This table gives calculated Poisson's ratio, mean nearest-neighbour distance and elastic constant C44 for 9 crystals of space group P3m1. The calculations used MACE-MPA-0 and were run in MACE. Unlike the other columns, the mean atomic mass needs no calculation. The formula gives it.

```
crystal     Poisson's ratio  mean nearest-neighbour distance (Å)  C44 (GPa)  mean atomic mass (u)
TiAlN2               0.3252                               1.9266       70.0                  25.7
CaZn2CdO4            0.4032                               2.0855       13.2                  43.4
ZnCu3S4              0.3592                               2.2855       18.1                  48.0
Zn5BeTeS5            0.2990                               2.3218       25.8                  52.0
ZrHfSnO6             0.3277                               2.2057      167.1                  53.8
Si7Sn5               0.3219                               2.5036       23.3                  65.8
WMoSiC               0.3352                               2.2913       88.2                  80.0
InAuSe2              0.4283                               2.6117        0.7                 117.4
Hg6TeSe3S2           0.3524                               2.6800       11.4                 136.0
```

Where the Poisson's ratio is higher, the elastic constant C44 is usually lower. Compare ZrHfSnO6 and Zn5BeTeS5. The Poisson's ratio is 0.3277 for ZrHfSnO6 and 0.2990 for Zn5BeTeS5, so ZrHfSnO6 has the higher Poisson's ratio. Still, its elastic constant C44 of 167.1 GPa is higher than the 25.8 GPa of Zn5BeTeS5.